Table of band gap and volume per atom: crystals of space group Immm that contain sulfur

This table holds band gap and volume per atom of 9 crystals of space group Immm that contain sulfur. Each value is an r2SCAN result from the unnamed code. Some of these crystals exist only on paper. Calculations like these cannot tell which of them can be made.

```
crystal	band gap (eV)	volume per atom (Å³)
Ba2SrS3	2.6	31.31
NaLiCu2S2	1.9	22.55
Li2Ag2SO	1.5	17.14
Li2PdS2	0.9	18.31
Pb3Se2S	0.7	28.53
Sn3PbSeS3	0.0	25.74
V3GeS8	0.0	18.55
Ge3Se2S	0.0	21.33
Sn3Se2S	0.0	26.37
```

The volume per atom ranges from 17.14 Å³ for Li2Ag2SO to 31.31 Å³ for Ba2SrS3. Sorting by volume per atom does not bring out any clear order in band gap.